# Computed values of densities of states near the Fermi level for crystals that contain vanadium

For 10 crystals that contain vanadium, the densities of states near the Fermi level were calculated with PBEsol, using Elk, and the results are collected in the following table. The geometries were taken from an earlier relaxation carried out with PBE. The mean atomic mass is not a result of the calculations but follows directly from the chemical formula.

| crystal | structure | mean atomic mass (u) | DOS within 0.2 eV of the Fermi level (states/eV per atom) |
|---|---|---|---|
| VMoC2 | P4/mmm | 42.73 | 0.6 |
| VC | rock salt | 31.48 | 0.6 |
| HfTi2V2Si3 | Pm | 57.55 | 0.8 |
| NbVC2 | R-3m | 41.97 | 0.4 |
| TiVCo2 | Pmm2 | 54.17 | 1.2 |
| VB | Cmcm | 30.88 | 0.3 |
| TiVW | Imma | 94.22 | 1.4 |
| VRuSi2 | P4/mmm | 52.05 | 0.8 |
| ZrVSi | P4/nmm | 56.75 | 0.5 |
| ScVC2 | R-3m | 29.98 | 0.2 |

Of the crystals listed, TiVW has the highest density of states near the Fermi level (1.4 states/eV per atom), while ScVC2 has the lowest density of states near the Fermi level (0.2 states/eV per atom). Crystals with a higher density of states near the Fermi level are generally found to have a higher mean atomic mass as well, although the trend is not followed in every case. Exceptions do occur. For VRuSi2, a density of states near the Fermi level of 0.8 states/eV per atom is found together with a mean atomic mass of 52.05 u, and for ZrVSi, a density of states near the Fermi level of 0.5 states/eV per atom together with a mean atomic mass of 56.75 u. Thus VRuSi2 has the higher density of states near the Fermi level, but its mean atomic mass is lower. A mean density of states near the Fermi level of 1.1 states/eV per atom is obtained for the 3 crystals that contain titanium, and one of 0.5 states/eV per atom for the rest.